## Computed band gaps of crystals of three elements

This page collects 17 crystals of three elements together with their band gaps, which we calculated with G0W0@PBEsol using VASP. The crystal structures used here had been relaxed beforehand with PBE+D3(BJ). Note on the columns: the mean atomic mass follows from the formula alone and does not depend on the calculations.

| crystal | band gap (eV) | mean atomic mass (u) |
|---|---|---|
| GaInS2 (P-6m2) | 1.896 | 62 |
| ZrSO (P-4m2) | 2.306 | 46 |
| GaBP2 (R3m) | 0.991 | 36 |
| Ga2PBr (R3m) | 1.709 | 63 |
| ScGaS3 (P3m1) | 2.413 | 42 |
| LiAsO3 (R3m) | 2.938 | 26 |
| CdH2O2 (P-3m1) | 3.328 | 29 |
| Mo2TeS3 (P3m1) | 0.755 | 69 |
| ZrPtS4 (P2/m) | 1.204 | 69 |
| BiTeCl (P6_3mc) | 1.708 | 124 |
| Bi2Te2Se (R3m) | 0.606 | 150 |
| Sn2SeS3 (P3m1) | 1.165 | 69 |
| AlGaO3 (R3m) | 3.891 | 29 |
| SnSO (P-4m2) | 1.393 | 56 |
| TiSnS4 (P-3m1) | 1.101 | 49 |
| PtSnS4 (P-3m1) | 1.141 | 74 |
| MoTeS (Cm) | 0.990 | 85 |

The band gap ranges from 0.606 eV for Bi2Te2Se up to 3.891 eV for AlGaO3. On the whole, the band gap runs against the mean atomic mass: where the mean atomic mass is higher, the band gap tends to be smaller. Ga2PBr and GaBP2 break the pattern: Ga2PBr has the higher mean atomic mass of the two (63 u versus 36 u), and still its band gap (1.709 eV) is larger than that of GaBP2 (0.991 eV). Averaged over the 5 crystals that contain oxygen, the band gap is 2.771 eV, compared with 1.307 eV for the rest.